# Calculated density and band gap for crystals that contain scandium

This table gives calculated values of the density and band gap for 14 crystals that contain scandium, obtained with PBEsol in VASP 6.6.1.

| crystal | density (g/cm³) | band gap (eV) |
|---|---|---|
| KScCuO3 (Imm2) | 4.449 | 0.000 |
| ScCoTe (P-43m) | 6.703 | 0.000 |
| Sc3AlO (Pm-3m) | 3.608 | 0.000 |
| ScTaRu2 (Heusler) | 11.426 | 0.000 |
| LiScNbS4 (P2/m) | 3.520 | 0.000 |
| Y2ScAlN4 (P2/m) | 5.253 | 0.154 |
| Y2Sc2InN5 (I4/mmm) | 5.863 | 0.182 |
| Y2Sc4GaInN8 (Pm) | 5.699 | 0.565 |
| ScAlGa2Se6 (R3) | 5.241 | 0.737 |
| ScGaAs2 (P3m1) | 4.356 | 0.755 |
| YScV2O8 (I-4) | 4.587 | 2.431 |
| Sc3Al4GaN8 (Cm) | 3.720 | 3.120 |
| Sc2SnO5 (Cmcm) | 4.483 | 3.504 |
| YScO3 (Pnma) | 4.994 | 4.473 |

In this set of crystals, band gap and density appear to be unrelated. Of the crystals listed, ScTaRu2 has the highest density, 11.426 g/cm³, and LiScNbS4 has the lowest, 3.520 g/cm³.